## Crystals of space group P-6m2 compared by densities of states near the Fermi level

For 15 crystals of space group P-6m2, the densities of states near the Fermi level listed here come from calculations with optB88-vdW, carried out in CP2K. All values refer to crystal structures that were relaxed beforehand with PBE+D3(BJ). The mean atomic mass shown alongside follows from the formula alone and is not a calculated result.

| crystal | DOS within 0.2 eV of the Fermi level (states/eV per atom) | mean atomic mass (u) |
|---|---|---|
| NbSbTe4 | 0.87 | 120.84 |
| ReTeS | 0.86 | 115.29 |
| ReWSe4 | 0.56 | 114.32 |
| ReMoSe4 | 0.56 | 99.67 |
| ReSeS | 0.83 | 99.08 |
| TaMoSe4 | 0.44 | 98.80 |
| NbWSe4 | 0.47 | 98.77 |
| PtWS4 | 0.52 | 84.53 |
| ReMoSe2S2 | 0.39 | 84.04 |
| ReWS4 | 0.58 | 83.05 |
| NbMoBr2N2 | 0.85 | 62.78 |
| ZnSnN2 | 0.26 | 53.03 |
| NbMoS4 | 0.44 | 52.85 |
| ZnGeN2 | 0.38 | 41.51 |
| ZnSiN2 | 0.27 | 30.37 |

Of all the crystals listed, NbSbTe4 has the highest density of states near the Fermi level, namely 0.87 states/eV per atom, and ZnSnN2 the lowest, namely 0.26 states/eV per atom. There is a general trend linking the two properties. Crystals whose mean atomic mass is higher mostly have a density of states near the Fermi level that is higher too. TaMoSe4 and NbMoBr2N2 go against the tendency: TaMoSe4 has the higher mean atomic mass of the two (98.80 u against 62.78 u), while its density of states near the Fermi level is lower (0.44 states/eV per atom against 0.85 states/eV per atom). Likewise, the mean atomic mass of NbWSe4 is higher than that of ReWS4, 98.77 u against 83.05 u, and still its density of states near the Fermi level is lower, with 0.47 states/eV per atom for NbWSe4 compared with 0.58 states/eV per atom for ReWS4.